The elastic constant C44 and Poisson's ratio of 8 crystals with the Heusler structure were computed with PET-OMat-S in UPET 0.3.1. The table collects the results.

\begin{tabular}{lrr}
\hline
crystal & C44 (GPa) & Poisson's ratio \\
\hline
CdCu2Pb & 6.81 & 0.463 \\
AlCu2Ag & 63.91 & 0.404 \\
MnNi2Sb & 67.62 & 0.413 \\
ScTaRu2 & 83.77 & 0.275 \\
TiZnNi2 & 89.15 & 0.380 \\
AlNi2W & 92.79 & 0.403 \\
AlGaNi2 & 103.24 & 0.338 \\
CrCo2Si & 141.32 & 0.333 \\
\hline
\end{tabular}

Of all entries, CdCu2Pb has the highest Poisson's ratio (0.463). ScTaRu2 has the lowest (0.275). Where the elastic constant C44 is higher, the Poisson's ratio is usually lower. An exception is AlNi2W. Its elastic constant C44 is higher than that of ScTaRu2 (92.79 GPa against 83.77 GPa), but its Poisson's ratio is higher: 0.403 against 0.275.